## Table of heat capacity at 300 K, maximum zone-centre phonon frequency without LO shift, shear modulus and linear thermal expansion coefficient at 300 K for crystals of space group P-43m

The table lists heat capacity at 300 K, maximum zone-centre phonon frequency without LO shift, shear modulus and linear thermal expansion coefficient at 300 K for 10 crystals of space group P-43m, calculated with PBEsol in Quantum ESPRESSO 7.5.

<table>
<tr><th>crystal</th><th>isobaric heat capacity at 300 K (J/(K·mol of atoms))</th><th>max. phonon at Γ, no LO shift (cm⁻¹)</th><th>shear modulus (GPa)</th><th>linear thermal expansion at 300 K (×10⁻⁶/K)</th></tr>
<tr><td>Ga4SbAs3</td><td>23.52</td><td>250.43</td><td>38</td><td>6.32</td></tr>
<tr><td>ZnCd3Te4</td><td>24.35</td><td>168.40</td><td>16</td><td>5.85</td></tr>
<tr><td>ZnCd3S4</td><td>23.05</td><td>297.86</td><td>21</td><td>4.67</td></tr>
<tr><td>Al3InSb4</td><td>23.21</td><td>320.05</td><td>27</td><td>4.36</td></tr>
<tr><td>Al4PN3</td><td>17.59</td><td>566.20</td><td>82</td><td>4.21</td></tr>
<tr><td>Al4Sb3P</td><td>22.40</td><td>363.72</td><td>32</td><td>3.90</td></tr>
<tr><td>Al4As3P</td><td>21.77</td><td>395.73</td><td>41</td><td>3.69</td></tr>
<tr><td>Al3BN4</td><td>14.33</td><td>760.99</td><td>145</td><td>3.42</td></tr>
<tr><td>AlB3P4</td><td>17.07</td><td>699.66</td><td>102</td><td>3.31</td></tr>
<tr><td>SiC7</td><td>9.26</td><td>1224.24</td><td>343</td><td>1.76</td></tr>
</table>

- In most cases a crystal with a higher maximum zone-centre phonon frequency without LO shift also has a higher shear modulus.
- Compared with Ga4SbAs3, Al3InSb4 has the higher maximum zone-centre phonon frequency without LO shift (320.05 cm⁻¹ against 250.43 cm⁻¹), yet its shear modulus of 27 GPa is lower than the 38 GPa of Ga4SbAs3.
- Of all entries, SiC7 has the highest shear modulus and ZnCd3Te4 the lowest shear modulus, at 343 GPa and 16 GPa.